**Crystals of space group P4/nmm and their calculated volumes per atom**

Calculated volumes per atom for 10 crystals of space group P4/nmm are given in the table. The calculations used PBE+D3(BJ) as implemented in the unnamed plane-wave code. For clarity, the mean atomic mass is derived from the formula and is not a calculated result. These results say nothing about whether all the crystals can be made, and a number of them are purely hypothetical.

```
crystal  mean atomic mass (u)  volume per atom (Å³)
Re2B                   127.74                  12.2
W2B                    126.16                  12.7
Ta2C                   124.64                  13.2
PbO                    111.60                  20.3
CuI                     95.22                  25.2
BaMgSbF                 75.60                  25.4
SnO                     67.35                  17.5
BaMgAsF                 63.89                  22.7
BaMgPF                  52.90                  21.7
GaN                     41.87                  12.1
```

Within this table, knowing the mean atomic mass of a crystal tells one little about its volume per atom. Of the crystals listed, 3 contain fluorine. Their mean volume per atom is 23.3 Å³, while the others have a mean of 16.2 Å³.